# Minimum direct gap and effective electron mass of crystals that contain sodium

The minimum direct gap and effective electron mass shown here were obtained from GLLB-SC calculations in GPAW for 7 crystals that contain sodium. The atomic positions and cell shapes came from an earlier relaxation with PBE. The mean atomic mass followed from the formula and was therefore not one of the calculated results.

```
crystal,structure,minimum direct gap (eV),electron mass (mₑ),mean atomic mass (u)
NaLi3C2O6,C2/m,8.165,0.8,13.65
Na2ZnS2,P2_1/c,4.522,0.3,35.10
Na4AgCl5,Immm,5.529,0.6,37.71
Na5AuSO2,P4/mmm,4.827,0.6,41.78
NaInO2,R-3m,4.279,0.4,42.45
NaInGeS4,P6_3,2.517,0.2,48.38
Na2Bi2TeS3,Cm,2.415,0.3,85.97
```

When the crystals were compared, those with a larger minimum direct gap mostly had a lower mean atomic mass. The trend was broken by Na4AgCl5 and Na2ZnS2: although the minimum direct gap of Na4AgCl5 (5.529 eV) was larger than that of Na2ZnS2 (4.522 eV), its mean atomic mass (37.71 u) was higher than that of Na2ZnS2 (35.10 u).